Results for films that contain arsenic: band gap and mean nearest-neighbour distance

In this round I calculated band gap and mean nearest-neighbour distance for 10 films that contain arsenic using Quantum ESPRESSO 7.5 with PBEsol, and I list the values here.

```
crystal,crystal structure,film,band gap (eV),mean nearest-neighbour distance (Å)
Ga2AsP(11-20),R3m,3.9 Å,1.643,2.324
Al4As3N(10-10),–,"14 Å, N at the surface",0.892,2.253
InAs(110),zinc blende,10.8 Å,0.620,2.623
AlIn2As3(100),I-4m2,6.3 Å,0.234,2.550
Ga2In2AsPN2(11-20),–,"7 Å, P at the surface",0.167,2.147
LiCoAs(001),P4/nmm,12.1 Å,0.000,2.436
LaNi2As2(100),P4/nmm,6.3 Å,0.000,2.472
Mn2AsP(010),Pmc2_1,11.8 Å,0.000,2.269
CoNiAs2(11-20),–,"7 Å, Co at the surface",0.000,2.295
MnNiAs2(11-20),–,"7 Å, Mn at the surface",0.000,2.385
```

Among these results, Ga2In2AsPN2(11-20) has the smallest mean nearest-neighbour distance (2.147 Å) and InAs(110) the largest mean nearest-neighbour distance (2.623 Å). In this table, the band gap and the mean nearest-neighbour distance show no clear connection.